For 9 zirconium vacancies, the table reports density of states near the Fermi level and defect formation energy. All entries come from PBE calculations run in VASP.

| crystal | crystal structure | defect | DOS within 0.4 eV of the Fermi level (states/eV per atom) | defect formation energy (eV) |
|---|---|---|---|---|
| ZrTiAl2Sb2 | F222 | Zr vacancy, cell of 35 atoms | 0.55 | 2.831 |
| Zr8CN7 | C2/m | Zr vacancy (site 2 of 4), cell of 31 atoms | 0.27 | 3.032 |
| ZrAl3 | I4/mmm | Zr vacancy, cell of 35 atoms | 0.38 | 1.015 |
| Zr5C2N3 | R-3m | Zr vacancy (site 3 of 3), cell of 39 atoms | 0.22 | 3.527 |
| ZrHfC2 | P4/mmm | Zr vacancy, cell of 31 atoms | 0.26 | 8.876 |
| ScZr | P3m1 | Zr vacancy (site 5 of 5), cell of 39 atoms | 1.45 | 2.139 |
| ZrHfGe2S2 | P4mm | Zr vacancy, cell of 23 atoms | 0.22 | 3.398 |
| Zr4HfC2N3 | R3m | Zr vacancy (site 1 of 4), cell of 29 atoms | 0.22 | 5.175 |
| Zr2AlN | P6_3/mmc | Zr vacancy, cell of 31 atoms | 0.39 | 3.455 |

Among all entries, the Zr vacancy in ZrHfC2 shows the highest defect formation energy (8.876 eV) and the Zr vacancy in ZrAl3 the lowest (1.015 eV). Sorting by defect formation energy shows a tendency: the higher the defect formation energy, the lower the density of states near the Fermi level, with some departures. For the Zr vacancy in ZrTiAl2Sb2 (defect formation energy 2.831 eV, density of states near the Fermi level 0.55 states/eV per atom) and the Zr vacancy in ZrAl3 (defect formation energy 1.015 eV, density of states near the Fermi level 0.38 states/eV per atom), the tendency fails: the higher defect formation energy belongs to the Zr vacancy in ZrTiAl2Sb2, yet its density of states near the Fermi level is higher.